The following table reports calculated band gap, refractive index, static permittivity and birefringence for 6 crystals that contain yttrium. The calculations were made with LDA, and VASP 6.6.1 was used throughout.

| crystal | band gap (eV) | long-wavelength refractive index | static relative permittivity | birefringence, extraordinary less ordinary index |
|---|---|---|---|---|
| RbYTe2 (R-3m) | 1.02 | 2.67 | 13.1 | -0.4528 |
| YAlO3 (P3m1) | 3.07 | 2.03 | 14.0 | -0.0794 |
| LuYO3 (P3m1) | 4.30 | 2.11 | 17.6 | -0.0333 |
| Cs2KYF6 (Fm-3m) | 6.82 | 1.53 | 20.0 | 0.0000 |
| YScO3 (P3m1) | 3.63 | 2.20 | 20.0 | -0.0662 |
| YTaO4 (I-4m2) | 2.53 | 2.13 | 87.2 | -0.1091 |

At the upper end of the range in band gap stands Cs2KYF6, with 6.82 eV. At the lower end stands RbYTe2, with 1.02 eV. The sequence of the crystals by band gap and their sequence by birefringence agree throughout.